Table of calculated volume per atom, Young's modulus, density and bulk modulus for crystals of four elements

All values of volume per atom, Young's modulus, density and bulk modulus in the table refer to 11 crystals of four elements and were computed with MACE 0.3.16 at the MACE-MPA-0+D3(BJ) level.

```
crystal      structure  volume per atom (Å³)  Young's modulus (GPa)  density (g/cm³)  bulk modulus (GPa)
Sr2TaBiO6       P2_1/c                14.808                 127.89             7.41                 118
Hg2GeSnP4          I-4                23.578                  60.94             6.31                  77
BiSb6AsSe12         Pm                26.004                  42.65             6.26                  36
Ga2Tl2TeSe3       P3m1                27.825                  27.59             6.81                  27
NaTiCuN2         P-4m2                13.827                  70.35             3.90                  74
Y2Sc2AlN5         C2/m                11.963                 302.53             5.06                 185
Lu2GaInSe6       P-6m2                26.282                  35.18             6.37                  61
In5SbAs2P2         R3m                28.627                  54.17             5.26                  58
SrSc2TiO6         Imm2                12.468                 117.78             4.28                 118
Nb2BiSbCl16         C2                28.961                  11.11             3.11                   9
Bi4Te3Se2S          Pm                30.863                  38.19             7.58                  31
```

In general, a higher bulk modulus goes along with a higher Young's modulus in this set. Not all pairs follow the trend. For Lu2GaInSe6, the bulk modulus is higher than for BiSb6AsSe12 (61 GPa against 36 GPa), while the Young's modulus of Lu2GaInSe6 (35.18 GPa) is lower than that of BiSb6AsSe12 (42.65 GPa). The 4 crystals that contain selenium have a mean bulk modulus of 39 GPa, while the remaining ones average 91 GPa.